For 8 crystals that contain aluminium, the table reports the density and volume per atom as calculated with LDA in VASP. The formula of each crystal fixes its mean atomic mass, so this column is not a calculated result.

```
crystal     structure  mean atomic mass (u)  density (g/cm³)  volume per atom (Å³)
ScAlN2           Imma                    25             4.31                   9.6
ZnAlBiS4          I-4                    61             4.42                  23.1
Al2PtIr       Heusler                   110            13.37                  13.7
Al5BN6           P31m                    19             3.37                   9.4
HfTa3Al2C2       P3m1                   100            11.56                  14.3
AlWN2            P3m1                    60             9.14                  10.9
Al3InSb4         Pmm2                    85             4.74                  29.9
CaAl2Si2        P-3m1                    30             2.48                  20.1
```

At 13.37 g/cm³, the density of Al2PtIr is the highest in the table. The lowest density belongs to CaAl2Si2, with 2.48 g/cm³. In most pairs of crystals, the one with the higher mean atomic mass also has the higher density. Compared with AlWN2, ZnAlBiS4 has a higher mean atomic mass (61 u against 60 u) and still a density that is lower (4.42 g/cm³ against 9.14 g/cm³). The atoms of ZnAlBiS4 weigh more on average than those of AlWN2, but they also occupy more space (23.1 Å³ against 10.9 Å³ per atom). This makes ZnAlBiS4 the less dense crystal.